# Calculated density of states at the Fermi level, formation energy and volume per atom for crystals of space group R-3m

The rows hold 10 crystals of space group R-3m. Their density of states at the Fermi level, formation energy and volume per atom are calculated values, obtained with PBE in CP2K 2026.2. The mean atomic mass is not a calculated result. It follows from the formula.

```
crystal,DOS at the Fermi level (states/eV per atom),mean atomic mass (u),formation energy (eV/atom),volume per atom (Å³)
CoPtSi2Ge2,0.26,75.91,-0.2583,15.77
RhRu,1.02,101.99,0.0476,14.06
LuNbC2,0.17,72.97,-0.6024,12.55
YNbC2,0.17,51.46,-0.4914,13.20
CuPdSi4,0.29,47.05,-0.0014,15.85
CoRuSi2Ge2,0.30,60.24,-0.1264,15.12
YTaC2,0.16,73.47,-0.6076,13.15
ScNbC2,0.16,40.47,-0.6891,11.74
InAg3O2,0.10,78.40,-0.1944,20.23
CoPdSi2Ge2,0.28,61.13,-0.1828,15.78
```

The highest density of states at the Fermi level belongs to RhRu (1.02 states/eV per atom), and the lowest density of states at the Fermi level to InAg3O2 (0.10 states/eV per atom). Crystals with a higher density of states at the Fermi level tend to have a higher formation energy. LuNbC2 breaks the tendency. With 0.17 states/eV per atom, its density of states at the Fermi level is higher than the 0.10 states/eV per atom of InAg3O2. Its formation energy of −0.6024 eV/atom is lower than the −0.1944 eV/atom of InAg3O2.